## Data brief: distance to the site's neighbours and change in volume per atom of point defects in crystals that contain bromine

Each row is one of 10 point defects in crystals that contain bromine. The columns give distance to the site's neighbours and change in volume per atom. Every value was calculated with MACE-MPA-0+D3(BJ), using MACE.

```
crystal      crystal structure                                                               defect  mean distance to neighbours (Å)  change in volume (%)
Te6Br2O11                 Cmcm                                           Al-doped, cell of 38 atoms                            1.784                 −1.14
NaLiNb2Br12                 Pc                                            S-doped, cell of 32 atoms                            2.176                 −0.42
BeBr2                     Ibam                                                             12.5% Se                            2.179                 −1.11
Ir2Br3Cl3                   Pm                                            S-doped, cell of 32 atoms                            2.226                 −0.52
Al2Se2BrCl                Pmm2  Te-doped, −1.2% biaxial strain in the (001) plane, cell of 24 atoms                            2.582                  2.66
Sr2BrN                    R-3m                                            O-doped, cell of 28 atoms                            2.628                 −0.44
GaSBr                     Pmmn                                           Te-doped, cell of 24 atoms                            2.658                  1.41
CdHgBr4                  P-4m2    Ag-doped, +2% biaxial strain in the (001) plane, cell of 24 atoms                            2.667                  0.18
Rb2IBr                  P4/mmm                                           Se-doped, cell of 32 atoms                            3.351                  0.79
CsRbIBr                 P4/mmm                                            S-doped, cell of 32 atoms                            3.354                  1.62
```

Te-doped Al2Se2BrCl has the largest change in volume per atom in the table: 2.66 %. Al-doped Te6Br2O11 has the smallest: −1.14 %. Sorting by change in volume per atom roughly sorts by distance to the site's neighbours too. The crystals with a larger change in volume per atom mostly show a larger distance to the site's neighbours. The trend fails for Te-doped Al2Se2BrCl and Ag-doped CdHgBr4. By change in volume per atom, Te-doped Al2Se2BrCl is ahead: 2.66 % against 0.18 %. By distance to the site's neighbours, the result is smaller for Te-doped Al2Se2BrCl: 2.582 Å against 2.667 Å. Another departure involves S-doped NaLiNb2Br12 and S-doped Ir2Br3Cl3. With −0.42 %, S-doped NaLiNb2Br12 exceeds the −0.52 % of S-doped Ir2Br3Cl3 in change in volume per atom. The distance to the site's neighbours of S-doped NaLiNb2Br12 still does not follow. At 2.176 Å, it is smaller than the 2.226 Å of S-doped Ir2Br3Cl3.